### Elastic constant C12 and lattice parameter a computed for crystals of space group R-3m that contain tellurium

For 10 crystals of space group R-3m that contain tellurium we calculated the elastic constant C12 and lattice parameter a with LDA, using SIESTA 5.4.2, and the results are collected in the table below.

```
crystal    C12 (GPa)  a (Å)
Sc2Te2Se          20   3.90
SnPbTe2           20   4.48
Sc2Te3            21   4.01
LiYTe2            22   4.25
Bi2Te2Se          23   4.30
Bi2Te2S           24   4.25
Sn2TeSe           26   4.32
Bi4Te3Se3         26   4.27
Pb2TeSe           26   4.42
Ga2TeS            53   3.89
```

We see no clear connection between the elastic constant C12 and the lattice parameter a among these crystals.